Calculated band gaps of crystals of space group Cm that contain carbon

For this exercise we took 8 crystals of space group Cm that contain carbon and calculated their band gaps with HSE06@PBE, using GPAW. The results are in the table. All structures had been relaxed with PBE before we ran the calculations described here. We did not calculate the mean atomic mass. It came straight from the formula of each crystal.

\begin{tabular}{lrr}
\hline
crystal & band gap (eV) & mean atomic mass (u) \\
\hline
ZrSiC2 & 0.931 & 35.83 \\
Si2SnC3 & 1.760 & 35.15 \\
Na3LiC2O6 & 5.617 & 16.33 \\
HfSi4C5 & 2.123 & 35.09 \\
CaMgC4 & 3.392 & 18.74 \\
Na4GeCS6 & 2.345 & 30.75 \\
Rb4Si2GeCS2 & 1.633 & 54.68 \\
SiGe2Sn3C6 & 1.919 & 50.13 \\
\hline
\end{tabular}

- As a rule, a larger band gap went along with a lower mean atomic mass in this table. The rule was a tendency, and it had exceptions.
- The trend did not hold for every pair. Rb4Si2GeCS2 had the larger band gap (1.633 eV against 0.931 eV), yet its mean atomic mass (54.68 u) was higher than that of ZrSiC2 (35.83 u).
- Averaged over the 5 crystals that contain silicon, the band gap was 1.673 eV. Averaged over the others, it was 3.785 eV.

It is worth keeping in mind that these calculations said nothing about whether every crystal here can be made. Some are known only on paper.